Results for films that contain arsenic: ionisation energy, minimum direct gap and electron affinity

The ionisation energy, minimum direct gap and electron affinity of 9 films that contain arsenic were computed with LDA. SIESTA was used for all runs, and the table shows the results. The crystal structures were relaxed beforehand with another method, PBEsol.

| crystal | crystal structure | film | ionisation energy (eV) | minimum direct gap (eV) | electron affinity (eV) |
|---|---|---|---|---|---|
| Al2InAsN2(11-20) | P3m1 | 3.5 Å | 5.708 | 1.96 | 3.881 |
| GaIn2AsP2(11-20) | P3m1 | 4.1 Å | 5.503 | 1.90 | 3.779 |
| Al2AsP(11-20) | R3m | 11.8 Å | 5.501 | 1.43 | 4.494 |
| Al2SbAs(11-20) | R3m | 4.2 Å | 5.417 | 1.82 | 3.726 |
| InBAs2(11-20) | R3m | 3.8 Å | 5.408 | 1.19 | 4.244 |
| AlGa4As4P(010) | Cm | 7.9 Å | 5.259 | 1.29 | 4.227 |
| AlGa2As3(010) | Imm2 | 18.1 Å | 5.169 | 1.17 | 4.312 |
| Ga2In3AsP4(010) | Imm2 | 8.1 Å | 5.079 | 1.12 | 4.139 |
| BaSrZnAs2(11-20) | P3m1 | 4.4 Å | 2.692 | 0.34 | 2.434 |

In this table, the electron affinity and the minimum direct gap show no clear relation. The electron affinity is largest for Al2AsP(11-20) (4.494 eV) and smallest for BaSrZnAs2(11-20) (2.434 eV).